Films with (11-20) faces that contain nitrogen: surface energy and work function

Listed: surface energy and work function of 9 films with (11-20) faces that contain nitrogen. All values were calculated with PBEsol in GPAW 26.7.0.

```
crystal        crystal structure   film  surface energy (J/m²)  work function (eV)
VN(11-20)                WC type  6.8 Å                    3.7                4.14
TaN(11-20)               WC type  4.4 Å                    3.5                4.22
TiTaCN(11-20)                R3m  9.2 Å                    3.2                3.68
ZrRuN2(11-20)               R-3m  9.9 Å                    3.1                4.07
ZrNbCN(11-20)                R3m  6.4 Å                    3.1                3.49
HfTiN2(11-20)              P-6m2  7.6 Å                    3.0                3.89
HfWN2(11-20)               P-6m2  4.4 Å                    2.9                4.08
HfVN2(11-20)               P-6m2  5.3 Å                    1.5                2.89
Ba2N(11-20)                 R-3m  5.9 Å                    0.4                2.15
```

- The work function of TaN(11-20), 4.22 eV, is the largest work function in the table. At the other end stands Ba2N(11-20) with 2.15 eV.
- A tendency is seen for the work function to be larger in crystals whose surface energy is higher.
- An exception is TiTaCN(11-20): its surface energy is higher than that of HfWN2(11-20) (3.2 J/m² against 2.9 J/m²), yet its work function is smaller (3.68 eV against 4.08 eV).